For 11 boron-doped crystals that contain oxygen, the gap between filled and empty levels, maximum atomic spin moment and substitution energy were calculated at the PBEsol level in VASP 6.6.1. The results are tabulated below.

| crystal | crystal structure | defect | gap between filled and empty levels (eV) | max. spin moment of an atom (μB) | substitution energy (eV) |
|---|---|---|---|---|---|
| LaCO | C2/m | B-doped, cell of 24 atoms | 0.56 | 0.31 | 2.4 |
| Sc2Ge2O7 | C2/m | B-doped, cell of 33 atoms | 0.44 | 0.41 | 0.8 |
| CaSiO3 | P-1 | B-doped, cell of 30 atoms | 0.39 | 0.42 | 3.8 |
| In2Ge2O7 | C2/m | B-doped, cell of 33 atoms | 0.31 | 0.38 | 0.8 |
| ScGaSiGeO7 | P1 | B-doped, cell of 44 atoms | 0.23 | 0.39 | 0.5 |
| HfSiO4 | P2_1 | B-doped, cell of 24 atoms | 0.19 | 0.34 | 4.3 |
| Na2MgC2O6 | R-3 | B-doped, cell of 44 atoms | 0.14 | 0.23 | -0.6 |
| SiO2 | P3_121 | B-doped, cell of 27 atoms | 0.00 | 0.20 | 4.2 |
| Mg2GeO4 | spinel | B-doped, cell of 56 atoms | 0.00 | 0.17 | 2.3 |
| CO2 | P3_121 | B-doped, cell of 27 atoms | 0.00 | 0.10 | -2.8 |
| Hf2GeO6 | C222 | B-doped, cell of 36 atoms | 0.00 | 0.18 | 0.5 |

- B-doped CaSiO3 came out with the largest maximum atomic spin moment, 0.42 μB. At the other end, B-doped CO2 gave 0.10 μB.
- Crystals with a larger maximum atomic spin moment generally had a larger gap between filled and empty levels as well.
- Against the tendency, B-doped ScGaSiGeO7 shows a larger maximum atomic spin moment than B-doped LaCO (0.39 μB vs. 0.31 μB), while its gap between filled and empty levels is smaller (0.23 eV vs. 0.56 eV).
- The 3 crystals that contain carbon had a mean maximum atomic spin moment of 0.21 μB, the others one of 0.31 μB.

The energies listed were for neutral defects, referenced to the pure elements as the source and sink of atoms.